The table gives the change in volume per atom, distance to the site's neighbours and density of states near the Fermi level of 8 point defects in crystals that contain silicon, all of which I computed at the PBEsol level using VASP.

```
crystal     crystal structure                                             defect  change in volume (%)  mean distance to neighbours (Å)  DOS within 0.4 eV of the Fermi level (states/eV per atom)
Si2GeC                 Pmn2_1                                              25% P                   8.5                           2.2849                                                      0.115
TiSi                     Pnma                                           12.5% Hf                   2.1                           2.6620                                                      0.391
NbSi2                  P6_422                                           5.56% As                   0.5                           2.8697                                                      0.329
NiSi                     Pnma  6.25% Ga, −0.5% biaxial strain in the (001) plane                   0.5                           2.4628                                                      0.275
CaNi4Si2Pb              P-6m2                         Cu-doped, cell of 32 atoms                   0.4                           2.4760                                                      0.578
Li2Si                    R-3m                                             25% Ag                   0.2                           2.8256                                                      0.199
TaIrSi                   Pnma                         Pd-doped, cell of 24 atoms                   0.1                           2.4255                                                      0.336
Cr3Si                   Pm-3n                         Mn-doped, cell of 32 atoms                  −0.2                           2.5901                                                      0.711
```

In terms of distance to the site's neighbours, NbSi2 with 5.56% As (2.8697 Å) and Si2GeC with 25% P (2.2849 Å) mark the two ends of the set. I find no clear relation between the density of states near the Fermi level and the distance to the site's neighbours in this set.